Crystals that contain germanium: longitudinal speed of sound, Young's modulus, transverse speed of sound and mean nearest-neighbour distance

This entry lists 16 crystals that contain germanium together with their longitudinal speed of sound, Young's modulus, transverse speed of sound and mean nearest-neighbour distance, which I obtained from PBEsol calculations in the unnamed code.

| crystal | longitudinal speed of sound (km/s) | Young's modulus (GPa) | transverse speed of sound (km/s) | mean nearest-neighbour distance (Å) |
|---|---|---|---|---|
| Si5GeN8 (I-4) | 10.53 | 347.50 | 5.92 | 1.749 |
| Ge2SnC3 (Imm2) | 7.24 | 297.98 | 4.43 | 2.003 |
| Si7Ge4C (Cm) | 6.77 | 141.06 | 3.94 | 2.228 |
| ZrGeN2 (P4/mmm) | 6.74 | 213.82 | 3.47 | 2.265 |
| Cu2GeSe2S (Cmc2_1) | 4.61 | 80.60 | 2.38 | 2.291 |
| Be2GeSnAs4 (I-4) | 5.12 | 115.84 | 3.04 | 2.314 |
| Co2SiGe (P2_1) | 6.59 | 270.27 | 3.60 | 2.320 |
| Si7Ge (Pmm2) | 7.90 | 148.27 | 4.69 | 2.356 |
| Ca3GeO (Imma) | 5.73 | 92.46 | 3.29 | 2.489 |
| SiGePb (C2/m) | 3.78 | 71.51 | 2.10 | 2.497 |
| Mo3Ge (Pm-3n) | 6.52 | 332.85 | 3.57 | 2.527 |
| W2MoSi4Ge2 (Fmm2) | 6.89 | 425.24 | 4.35 | 2.598 |
| CdAu2GeTe4 (I-42m) | 3.14 | 40.54 | 1.42 | 2.689 |
| Sr6SiGeO2 (P4/mmm) | 4.91 | 96.59 | 3.04 | 2.702 |
| Cd2Ge (antifluorite) | 3.13 | 31.18 | 1.23 | 2.805 |
| Th2SiGe (Pmc2_1) | 3.95 | 103.42 | 2.01 | 2.881 |

The highest longitudinal speed of sound here belongs to Si5GeN8, at 10.53 km/s. At the other end is Cd2Ge, with 3.13 km/s. Where the longitudinal speed of sound is higher, the transverse speed of sound tends to be higher too, with some exceptions. ZrGeN2 does not fit this: its longitudinal speed of sound is higher than that of Co2SiGe (6.74 km/s against 6.59 km/s), yet its transverse speed of sound is lower (3.47 km/s against 3.60 km/s).